Tabulated formation energy, mean nearest-neighbour distance and lattice parameter b for crystals of space group Pmmm that contain selenium

For 15 crystals of space group Pmmm that contain selenium, the formation energy, mean nearest-neighbour distance and lattice parameter b were calculated with PET-MAD-S 1.6 in UPET 0.3.1, and the results are collected in the following table. No calculation enters the mean atomic mass, which is fixed by the formula of each crystal.

| crystal | formation energy (eV/atom) | mean nearest-neighbour distance (Å) | mean atomic mass (u) | b (Å) |
|---|---|---|---|---|
| SnPb3Te2Se2 | −0.499 | 3.16 | 144.18 | 6.34 |
| Hg3SnTe2Se2 | −0.161 | 2.96 | 141.70 | 6.07 |
| Pb4SeS3 | −0.697 | 3.00 | 125.49 | 6.04 |
| Hg4SeS3 | −0.086 | 2.76 | 122.19 | 5.65 |
| CdHg2SnSe4 | −0.332 | 2.87 | 118.52 | 5.79 |
| Cd3SnTe2Se2 | −0.461 | 2.95 | 108.64 | 6.04 |
| Ge3SnTe2Se2 | −0.106 | 2.92 | 93.72 | 5.96 |
| Sn4Se3S | −0.415 | 2.97 | 92.98 | 5.98 |
| Cd4Se3S | −0.676 | 2.78 | 89.83 | 5.63 |
| Ge3SnSe4 | −0.192 | 2.83 | 81.56 | 5.75 |
| Sn4SeS3 | −0.418 | 2.92 | 81.25 | 5.88 |
| Mg3SnTe2Se2 | −0.930 | 2.87 | 75.60 | 5.96 |
| NaSc2AgTeSe3 | −1.285 | 2.82 | 73.16 | 5.73 |
| Ge4Se3S | −0.141 | 2.78 | 69.94 | 5.59 |
| Ge4SeS3 | −0.156 | 2.72 | 58.21 | 5.48 |

Of all entries, the lattice parameter b of SnPb3Te2Se2 is the largest, with 6.34 Å. The lattice parameter b of Ge4SeS3 is the smallest, with 5.48 Å. In general, a larger mean nearest-neighbour distance is accompanied by a larger lattice parameter b, although the relation is not strict. The tendency does not hold for Pb4SeS3 and Hg3SnTe2Se2. Here Pb4SeS3 has the larger mean nearest-neighbour distance (3.00 Å, against 2.96 Å for Hg3SnTe2Se2), but its lattice parameter b, 6.04 Å, is smaller than the 6.07 Å found for Hg3SnTe2Se2. When the 9 crystals that contain tin are taken separately, their lattice parameters b average 5.97 Å. The other crystals average 5.69 Å. In the series Ge4SeS3 5.48 Å, Sn4SeS3 5.88 Å, Pb4SeS3 6.04 Å, in which a single element is replaced by the next one down its group, the lattice parameter b rises at each step.